# Computed minimum optical phonon frequency, lattice parameter a, shear modulus and bulk modulus of crystals of space group Pmmm that contain ruthenium

The table lists minimum optical phonon frequency, lattice parameter a, shear modulus and bulk modulus for 10 crystals of space group Pmmm that contain ruthenium. I calculated all values with PET-OMat-S in UPET.

| crystal | min. optical phonon at Γ (cm⁻¹) | a (Å) | shear modulus (GPa) | bulk modulus (GPa) |
|---|---|---|---|---|
| PtRu5 | 103.24 | 2.7045 | 170 | 284 |
| CoRu7 | 83.68 | 2.6816 | 160 | 271 |
| Al3CoRu2 | 80.21 | 2.9881 | 104 | 187 |
| Fe2Ni3Ru3 | 123.79 | 3.5848 | 99 | 212 |
| Fe2PdRu | 104.49 | 2.6658 | 89 | 120 |
| TaAlCoRu | 136.95 | 3.0865 | 84 | 207 |
| TaRu2W | 62.80 | 2.9249 | 75 | 265 |
| LaYRu6Si4 | 25.90 | 3.6197 | 70 | 173 |
| Sc4AlInRu2 | 76.87 | 3.3243 | 52 | 97 |
| Co2NiRuSi8 | 105.95 | 3.7936 | 46 | 154 |

The lattice parameter a ranges from 2.6658 Å for Fe2PdRu to 3.7936 Å for Co2NiRuSi8. The shear modulus and the lattice parameter a tend to move in opposite directions here. One exception: Fe2Ni3Ru3 has a higher shear modulus than TaRu2W, 99 GPa against 75 GPa, but its lattice parameter a is larger, 3.5848 Å against 2.9249 Å. These results say nothing about whether each crystal can actually be made, and some have never left paper.